## Computed shear modulus, volume per atom and transverse speed of sound of crystals of four elements

For 7 crystals of four elements, the table gives the shear modulus, volume per atom and transverse speed of sound that UPET 0.3.1 yields at the PET-OMat-S level.

| crystal | structure | shear modulus (GPa) | volume per atom (Å³) | transverse speed of sound (km/s) |
|---|---|---|---|---|
| CuSnTeSe | R3m | 18.08 | 23.6 | 1.62 |
| Ga2In2Sb3As | Pmm2 | 22.60 | 31.5 | 2.06 |
| GeSn2Te2Se | P-3m1 | 23.58 | 29.1 | 1.96 |
| LuInCuAu | F-43m | 25.83 | 19.1 | 1.47 |
| Ge6Te3Se2S | C2/m | 31.76 | 24.5 | 2.36 |
| CoNiCuPt | Pmmm | 73.69 | 12.4 | 2.42 |
| TiCrCN | Pmmm | 129.88 | 9.5 | 4.86 |

Of all entries, Ga2In2Sb3As has the largest volume per atom, at 31.5 Å³, and TiCrCN has the smallest, at 9.5 Å³. A larger volume per atom tends to go with a lower shear modulus in this set. One exception involves GeSn2Te2Se and CuSnTeSe. The volume per atom of GeSn2Te2Se is larger (29.1 Å³ against 23.6 Å³), but its shear modulus is higher (23.58 GPa against 18.08 GPa).

Such calculations cannot settle whether each crystal here can be made, and a few of them exist only on paper.